**Crystals of space group Cmcm that contain rhodium, with calculated density and mean nearest-neighbour distance**

Calculations with PET-OMat-S in UPET 0.3.1 gave the density and mean nearest-neighbour distance shown here. The table contains 6 crystals of space group Cmcm that contain rhodium. The mean atomic mass was taken from the formula, not from the calculations.

```
crystal    density (g/cm³)  mean nearest-neighbour distance (Å)  mean atomic mass (u)
RhRu2                12.19                               2.6562                   102
Fe2CoRh               9.01                               2.4984                    68
Co6Rh                 8.90                               2.3561                    65
CoRh                 10.55                               2.4533                    81
Al3NiCuRh             6.38                               2.4824                    51
Rh3Te2               10.24                               2.6571                   113
```

The largest value of the mean nearest-neighbour distance is 2.6571 Å, for Rh3Te2. The smallest is 2.3561 Å, for Co6Rh. In most cases, the crystal with the larger mean nearest-neighbour distance also has the higher mean atomic mass. Some pairs break this pattern. Fe2CoRh and CoRh form an exception. The mean nearest-neighbour distance of Fe2CoRh is 2.4984 Å, against 2.4533 Å for CoRh. The mean atomic mass of Fe2CoRh is 68 u, which is lower than the 81 u of CoRh.